Young's modulus and effective electron mass of crystals that contain fluorine

Below are Young's modulus and effective electron mass for 13 crystals that contain fluorine. The values were computed with PBEsol, using SIESTA.

| crystal | structure | Young's modulus (GPa) | electron mass (mₑ) |
|---|---|---|---|
| CdSnF4 | R-3m | 61.28 | 0.537 |
| AlF3 | ReO3 type | 215.51 | 0.570 |
| Ca3PbF8 | Pm-3m | 90.84 | 1.066 |
| K2MgZnF6 | Fm-3m | 111.13 | 0.507 |
| LiTlGeF6 | F-43m | 21.05 | 1.944 |
| Cs2SnF6 | Fm-3m | 21.25 | 0.858 |
| Cs2MgZnF6 | Fm-3m | 107.93 | 0.451 |
| YHF2 | P4/mmm | 66.57 | 1.721 |
| BiCN2F | Cmcm | 97.75 | 0.622 |
| AlInF6 | R-3 | 90.37 | 0.583 |
| NaTlGeF6 | F-43m | 39.21 | 1.905 |
| KMgF3 | cubic perovskite | 120.98 | 0.509 |
| MgZnF4 | Cmmm | 104.90 | 0.482 |

Young's modulus ranges from 21.05 GPa for LiTlGeF6 to 215.51 GPa for AlF3. The table shows a tendency toward a lower Young's modulus in crystals with a larger effective electron mass. Compare AlF3 and MgZnF4: effective electron mass 0.570 mₑ against 0.482 mₑ, Young's modulus 215.51 GPa against 104.90 GPa. Here the larger effective electron mass comes with a Young's modulus that is higher.